# Films that contain zinc: mean nearest-neighbour distance and density of states near the Fermi level

This table covers 6 films that contain zinc. Their mean nearest-neighbour distance and density of states near the Fermi level were calculated with LDA using GPAW.

| crystal | crystal structure | film | mean nearest-neighbour distance (Å) | DOS within 0.2 eV of the Fermi level (states/eV per atom) |
|---|---|---|---|---|
| ZnCu(11-20) | R-3m | 7.8 Å | 2.455 | 0.283 |
| ZnPd(11-20) | R-3m | 5.7 Å | 2.493 | 0.459 |
| CaZnBeGe2(100) | P4/nmm | 4.0 Å | 2.453 | 0.473 |
| NaZn2Ga2(100) | I4/mmm | 7.9 Å | 2.584 | 0.490 |
| LiZn(001) | Fd-3m | 7.4 Å | 2.547 | 0.494 |
| ZnGaNiBi(11-20) | P3m1 | 6.1 Å | 2.418 | 0.553 |

In this set the mean nearest-neighbour distance is largest for NaZn2Ga2(100) (2.584 Å) and smallest for ZnGaNiBi(11-20) (2.418 Å). In this set, the mean nearest-neighbour distance does not follow the density of states near the Fermi level in any recognizable way.